### Surface energy, net spin moment per atom and band gap of films that contain oxygen

Here we list surface energy, net spin moment per atom and band gap for 6 films that contain oxygen. The calculations used PBEsol and were run in the unnamed code.

```
crystal         crystal structure    film  surface energy (J/m²)  net moment per atom (μB)  band gap (eV)
HfVO4(001)                   P2_1  14.9 Å                   2.46                      0.17            0.0
CrAg2O2(10-10)              P-3m1   7.6 Å                   1.17                      0.53            0.0
Ba2CuP2O8(001)               C2/m  13.2 Å                   0.33                      0.08            0.5
VMnO4(100)                   Cmmm   9.4 Å                   0.86                      0.60            0.0
Sr3Fe2O5(010)                Immm   5.7 Å                   1.11                      0.69            0.0
NiWO4(110)                   P2/c  10.6 Å                   0.84                      0.33            0.3
```

The table shows a trend. Where the surface energy is higher, the band gap is mostly smaller.